# Calculated change in volume per atom and distance to the site's neighbours of point defects in crystals that contain nitrogen

Calculated change in volume per atom and distance to the site's neighbours (method PET-OMat-S+D3(BJ), code UPET) are tabulated for 16 point defects in crystals that contain nitrogen.

```
crystal     crystal structure                                                                defect  change in volume (%)  mean distance to neighbours (Å)
Sc2InN3                  Immm                                            Al-doped, cell of 30 atoms                  -1.6                           2.1517
Y3Sc2InN6                P3m1                                                              16.7% Ti                  -1.1                           2.2107
ZnSiN2                    R3m  Ga-doped, +0.8% biaxial strain in the (0001) plane, cell of 28 atoms                  -0.4                           1.9268
NaYZnN2                  I4mm                                            Al-doped, cell of 25 atoms                   0.1                           1.7615
Sc3AlN4                  R-3m                                            Ge-doped, cell of 32 atoms                   0.3                           2.1055
Y2ScIn3N6                  C2                                                               5.56% C                   0.6                           2.3563
Li2MnN2                 P-3m1                                                               6.25% C                   0.7                           1.9897
ZrNCl                    R-3m                                            Br-doped, cell of 24 atoms                   1.3                           3.0303
SiGe2Sn3N8                 Pm                                                               12.5% C                   1.5                           1.9291
SiGeN2O                  P2_1                                                               8.33% S                   2.1                           2.2302
Al2GaIn3N6                 Cm                                             S-doped, cell of 48 atoms                   2.1                           2.3639
AlN                  wurtzite                                                               12.5% C                   2.3                           1.9391
Si2N2O                 Cmc2_1                                            Sb-doped, cell of 30 atoms                   3.5                           2.0534
AlGaPN                   P3m1                                            Pb-doped, cell of 32 atoms                   3.8                           2.4060
Si3Ge3N8                  P-6                                             S-doped, cell of 28 atoms                   3.8                           2.2347
Si3N4                  P6_3/m                                                              16.7% In                   8.3                           2.0490
```

No systematic dependence of the distance to the site's neighbours on the change in volume per atom is apparent. Br-doped ZrNCl has the largest distance to the site's neighbours in the table (3.0303 Å), and Al-doped NaYZnN2 has the smallest distance to the site's neighbours (1.7615 Å).